The table lists the distance to the site's neighbours, maximum gap near the Fermi level and change in volume per atom of 9 point defects in crystals that contain bromine. I calculated all values with PBE in Quantum ESPRESSO 7.5.

| crystal | crystal structure | defect | mean distance to neighbours (Å) | max. gap near the Fermi level (eV) | change in volume (%) |
|---|---|---|---|---|---|
| RbKIBr | P4/mmm | 25% Ba | 3.38 | 3.7 | 3.678 |
| LaSeBr | Pnma | 12.5% S | 3.37 | 1.5 | −1.608 |
| Na4Br3Cl | Pm-3m | 8.33% Te | 3.12 | 2.8 | 2.324 |
| RbBr | Immm | Ca-doped, +3% biaxial strain in the (110) plane, cell of 32 atoms | 3.00 | 3.9 | −0.259 |
| Na4BrCl3 | Immm | 25% Mg, −0.75% biaxial strain in the (100) plane | 2.93 | 3.4 | 3.867 |
| NaBr | rock salt | Cl-doped, cell of 32 atoms | 2.93 | 4.1 | −0.990 |
| CdBiS2Br | C2/m | As-doped, cell of 30 atoms | 2.76 | 1.3 | 1.163 |
| Mg2PBr | Cm | 25% Se, −3% biaxial strain in the (11-20) plane | 2.61 | 0.4 | 1.710 |
| Hg3SeSBr2 | C2 | 8.33% Al | 2.32 | 1.4 | 3.088 |

The change in volume per atom is largest for Na4BrCl3 with 25% Mg (3.867 %) and smallest for LaSeBr with 12.5% S (−1.608 %). The distance to the site's neighbours does not follow the change in volume per atom in any clear way here.